For 12 crystals of three elements, we calculated the Fermi velocity and formation energy with PBEsol, using VASP, and the results are collected in the table below.

\begin{tabular}{lrr}
\hline
crystal & mean Fermi velocity (×10⁵ m/s) & formation energy (eV/atom) \\
\hline
TiMoGe (R3m) & 1.833 & 0.0261 \\
Fe2CoPd (P-6m2) & 2.429 & 0.1221 \\
CrFeBi2 (P-3m1) & 2.589 & 0.4106 \\
BaLu2Ti (P-6m2) & 2.698 & 0.3284 \\
GaCuRu (I4mm) & 2.984 & 0.0100 \\
Co2RhMo (P3m1) & 3.123 & 0.0940 \\
NiCuRu2 (R3m) & 3.324 & 0.1519 \\
MgNiSb (half-Heusler) & 6.901 & -0.4273 \\
AgAu2Sn (P-6m2) & 7.571 & -0.0020 \\
Al2CuPt (P4mm) & 8.005 & -0.3653 \\
LiMg2Pt (Heusler) & 8.133 & -0.5992 \\
MgZnCd2 (Heusler) & 14.193 & 0.0240 \\
\hline
\end{tabular}

As a rule, though not without exceptions, a higher formation energy goes along with a lower Fermi velocity in this set. An exception is MgZnCd2: its formation energy is higher than that of MgNiSb (0.0240 eV/atom against -0.4273 eV/atom), yet its Fermi velocity is higher (14.193 ×10⁵ m/s against 6.901 ×10⁵ m/s). The highest formation energy in the table belongs to CrFeBi2 (0.4106 eV/atom), and the lowest belongs to LiMg2Pt (-0.5992 eV/atom). Averaged over the 3 crystals that contain magnesium, the formation energy is -0.3342 eV/atom, compared with 0.0862 eV/atom for the remaining ones.